The following data cover 7 point defects in crystals that contain yttrium. For each, the table gives the maximum shift of a host atom and defect formation energy, calculated with PET-MAD-S 1.6 in UPET.

```
crystal	crystal structure	defect	max. shift of a host atom (Å)	defect formation energy (eV)
YIn3N4	Pm-3m	Y vacancy, cell of 31 atoms	0.07	10.30
YSc2N3	P-3m1	N vacancy (next to 6 Sc), cell of 23 atoms	0.08	4.35
YC2	I4/mmm	Y vacancy, cell of 23 atoms	0.07	3.85
YRu2Si2	I4/mmm	Ru interstitial, cell of 26 atoms	0.65	3.06
YCu	CsCl type	Y vacancy, cell of 31 atoms	0.24	2.16
Y3ScCu4	Im-3m	Sc vacancy, cell of 31 atoms	0.28	1.91
YTaBe2Si2	P-3m1	Be interstitial, cell of 25 atoms	0.52	1.67
```

Of the crystals listed, the Y vacancy in YIn3N4 has the highest defect formation energy, at 10.30 eV, and the Be interstitial in YTaBe2Si2 has the lowest defect formation energy, at 1.67 eV. As a rule, crystals with a higher defect formation energy have a smaller maximum shift of a host atom, though the tendency is not strict. Compare the Ru interstitial in YRu2Si2 with the Sc vacancy in Y3ScCu4: the defect formation energy of the Ru interstitial in YRu2Si2 is higher (3.06 eV against 1.91 eV), while its maximum shift of a host atom is larger (0.65 Å against 0.28 Å). This runs against the tendency.